## Band gap, electron affinity and ionisation energy for a set of films that contain oxygen

For 18 films that contain oxygen, we calculated the band gap, electron affinity and ionisation energy with LDA as implemented in CP2K. The crystal structures had been relaxed beforehand with a different method, PBE.

```
crystal,crystal structure,film,band gap (eV),electron affinity (eV),ionisation energy (eV)
Na2SO4(001),Fddd,9.4 Å,4.38,2.7,7.095
La2SO6(001),C2/c,16.1 Å,4.05,1.1,5.131
LaOF(110),half-Heusler,6.1 Å,3.49,1.2,4.726
ZrO2(001),I4_1/amd,8.1 Å,3.07,3.2,6.292
ScGaO3(11-20),R-3,10.4 Å,2.94,4.0,6.939
La2MgTiO6(010),P2_1/c,11.3 Å,2.89,3.1,6.033
MgTi2O5(001),Cmcm,5.1 Å,2.60,3.7,6.320
Y2O3(11-20),P-3m1,5.5 Å,2.16,2.1,4.214
TiO2(100),P4_2/mnm,11.6 Å,1.90,6.0,7.912
Cs2HgO2(110),I4/mmm,12.8 Å,1.90,1.9,3.827
ScInCdO4(11-20),R3m,7.0 Å,1.35,4.6,5.999
ZrSO(100),P4/nmm,14.4 Å,1.26,5.0,6.264
Mg2ZnO3(001),Immm,13.6 Å,1.23,3.3,4.570
GeSnO4(100),P-42_1m,9.3 Å,1.21,7.0,8.220
In2O3(0001),R-3c,4.9 Å,1.07,5.0,6.101
Cu3AgO2(0001),R-3m,12.5 Å,0.78,5.1,5.844
Ag2O(111),Pn-3m,11.1 Å,0.28,5.3,5.554
Ag2O3(010),Fdd2,13.0 Å,0.18,6.9,7.083
```

Of all crystals listed, Na2SO4(001) has the largest band gap (4.38 eV), while Ag2O3(010) has the smallest band gap (0.18 eV). The electron affinity mostly decreases as the band gap increases, so a larger band gap usually means a smaller electron affinity.

ScGaO3(11-20) and Cs2HgO2(110) run against this tendency. ScGaO3(11-20) has the larger band gap of the two (2.94 eV against 1.90 eV), yet its electron affinity is larger (4.0 eV against 1.9 eV). The same kind of deviation occurs for TiO2(100) and Mg2ZnO3(001). TiO2(100) shows the larger band gap of the two, 1.90 eV compared with 1.23 eV. Its electron affinity is still larger than that of Mg2ZnO3(001), 6.0 eV compared with 3.3 eV. Mg2ZnO3(001) and GeSnO4(100) match closely in band gap (1.23 eV, 1.21 eV) but not in electron affinity (3.3 eV, 7.0 eV).